## A table of minimum direct gap, volume per atom and density for crystals that contain phosphorus

The table we put together listed the minimum direct gap, volume per atom and density of 11 crystals that contain phosphorus, all calculated with PBEsol+D3 in SIESTA 5.4.2.

```
crystal       structure  minimum direct gap (eV)  volume per atom (Å³)  density (g/cm³)
Ga6Sb2As3P         Pmm2                      0.3                 24.08              5.3
GaInAsP              Cm                      0.4                 23.97              5.0
Ga6SbAs2P3           Cm                      0.5                 22.22              4.9
Ga3P2N            I-4m2                      0.2                 16.89              4.7
ZnSnP2            I-42d                      1.0                 22.09              4.6
GaIn2P3           I-4m2                      0.9                 23.52              4.6
Ga3AsP2           I-4m2                      1.4                 20.98              4.6
AlGa3As2P2         Amm2                      1.3                 21.47              4.3
GaP         zinc blende                      2.0                 20.20              4.1
Al2InAsP2         I-4m2                      1.7                 22.82              3.7
Al3As2P           I-4m2                      1.8                 22.09              3.3
```

For minimum direct gap, the range ran from 0.2 eV for Ga3P2N up to 2.0 eV for GaP. When we lined up density against minimum direct gap, the crystals with a higher density mostly had a smaller minimum direct gap, though not in every case.

An exception we marked was GaInAsP. Its density of 5.0 g/cm³ was higher than the 4.7 g/cm³ of Ga3P2N, but its minimum direct gap of 0.4 eV came out larger than the 0.2 eV of Ga3P2N. We grouped together the 3 crystals that contain aluminium. Their minimum direct gap averaged 1.6 eV, while the other crystals averaged 0.8 eV.